# Maximum shift of a host atom and outward shift of the neighbours of tin vacancies

For 8 tin vacancies I calculated the maximum shift of a host atom and outward shift of the neighbours with MACE-MPA-0, using MACE 0.3.16. The results are in the table below.

| crystal | crystal structure | defect | max. shift of a host atom (Å) | mean outward shift of neighbours (Å) |
|---|---|---|---|---|
| MgCdSn2O6 | R3 | Sn vacancy (site 1 of 2), cell of 39 atoms | 0.346 | 0.2 |
| CdSnO3 | R-3 | Sn vacancy, cell of 29 atoms | 0.281 | 0.2 |
| Ta3Sn | Pm-3n | Sn vacancy, cell of 31 atoms | 0.046 | 0.0 |
| SnO | – | Sn vacancy, sheet, cell of 35 atoms | 0.302 | 0.3 |
| SiGe2Sn | P3m1 | Sn vacancy (site 3 of 3), cell of 35 atoms | 0.582 | -0.5 |
| Si5GeSn2 | Cmm2 | Sn vacancy, cell of 31 atoms | 0.630 | -0.5 |
| Ge8Sn3C | Pm | Sn vacancy (next to 2 Ge and 2 Sn), cell of 23 atoms | 2.166 | -0.6 |
| Ge3Sn | Fmm2 | Sn vacancy, cell of 31 atoms | 0.537 | -0.3 |

Outward shift of the neighbours ranges from -0.6 Å for the Sn vacancy in Ge8Sn3C up to 0.3 Å for the Sn vacancy in SnO. I see a general tendency for a larger outward shift of the neighbours to go with a smaller maximum shift of a host atom. The Sn vacancy in SnO does not fit the trend. Compared with the Sn vacancy in Ta3Sn, its outward shift of the neighbours is larger (0.3 Å against 0.0 Å), while its maximum shift of a host atom is larger (0.302 Å against 0.046 Å). Mean outward shift of the neighbours: -0.5 Å for the 4 crystals that contain germanium, 0.2 Å for all others.